Calculated ionisation energy, electron affinity, band gap and surface energy are given for 11 films that contain boron, using PBE as implemented in GPAW.

| crystal | crystal structure | film | ionisation energy (eV) | electron affinity (eV) | band gap (eV) | surface energy (J/m²) |
|---|---|---|---|---|---|---|
| BN(11-20) | wurtzite | 10.2 Å | 6.707 | 2.680 | 4.03 | 2.18 |
| RbBH4(001) | F-43m | 13.9 Å | 6.545 | 0.906 | 5.64 | 0.08 |
| B3AsN2(100) | Imm2 | 4.3 Å | 5.707 | 5.547 | 0.16 | 0.82 |
| BP(110) | zinc blende | 11.3 Å | 5.557 | 5.308 | 0.25 | 1.96 |
| B6P(0001) | R-3m | 7.9 Å | 5.519 | 4.263 | 1.26 | 2.81 |
| AlB2N3(100) | Imm2 | 4.1 Å | 5.483 | 4.263 | 1.22 | 2.01 |
| AlBPN(11-20) | P3m1 | 6.3 Å | 5.303 | 3.394 | 1.91 | 1.23 |
| AlBN2(11-20) | P3m1 | 8.6 Å | 5.126 | 2.440 | 2.69 | 0.81 |
| GaBAs2(11-20) | R3m | 7.5 Å | 4.998 | 4.341 | 0.66 | 0.42 |
| AlB2P3(110) | Cmc2_1 | 15.5 Å | 4.929 | 3.924 | 1.00 | 1.16 |
| Sr2MgB2O6(100) | C2/m | 4.0 Å | 4.070 | 1.507 | 2.56 | 0.94 |

Among all entries, RbBH4(001) has the largest band gap at 5.64 eV, while B3AsN2(100) has the smallest at 0.16 eV. The data show a tendency for electron affinity to be smaller where band gap is larger. For BN(11-20) and Sr2MgB2O6(100), the trend is reversed: 4.03 eV against 2.56 eV in band gap, but 2.680 eV against 1.507 eV in electron affinity, so the electron affinity of BN(11-20) is larger.